## Formation energy and minimum direct gap computed for crystals of three elements

The table listed the formation energy and minimum direct gap of 14 crystals of three elements, calculated with r2SCAN in GPAW 26.7.0. Mean atomic masses were taken from the composition given by each formula and were not part of the calculated results.

```
crystal   structure  formation energy (eV/atom)  minimum direct gap (eV)  mean atomic mass (u)
CdPb2S3        Immm                     -0.6823                     1.53                 103.8
K5Sr2Bi3     I4/mmm                     -0.7144                     0.45                  99.8
CsLiI2        P-3m1                     -1.6224                     4.02                  98.4
In4As3P        Pmm2                     -0.3938                     0.28                  89.4
K2SnBr6      P4/mnc                     -1.4918                     2.02                  75.1
CsGaS2         C2/c                     -1.2703                     3.77                  66.7
BiPO4          Cmcm                     -2.0223                     4.61                  50.7
CaSnN2         R-3m                      0.0281                     1.39                  46.7
Al3InO6          Cm                     -2.7565                     4.29                  29.2
Mg3Al2S6         R3                     -1.4769                     3.66                  29.0
Sc2AlN3        C2/m                     -1.8291                     0.97                  26.5
AlPO4          P2_1                     -2.7755                     6.34                  20.3
Al2Si2O7       C2/c                     -3.0858                     6.16                  20.2
B4AsN3           Cm                     -0.3732                     0.43                  20.0
```

Crystals with a higher formation energy tended to have a smaller minimum direct gap. Compared with Sc2AlN3, CsGaS2 had a higher formation energy, -1.2703 eV/atom against -1.8291 eV/atom, but a larger minimum direct gap, 3.77 eV against 0.97 eV, contrary to the tendency.

CaSnN2 showed the highest formation energy in the table (0.0281 eV/atom), while the lowest formation energy, -3.0858 eV/atom, was found for Al2Si2O7. For the 4 crystals that contain oxygen, the mean formation energy came to -2.6600 eV/atom. The remaining crystals averaged -0.9826 eV/atom.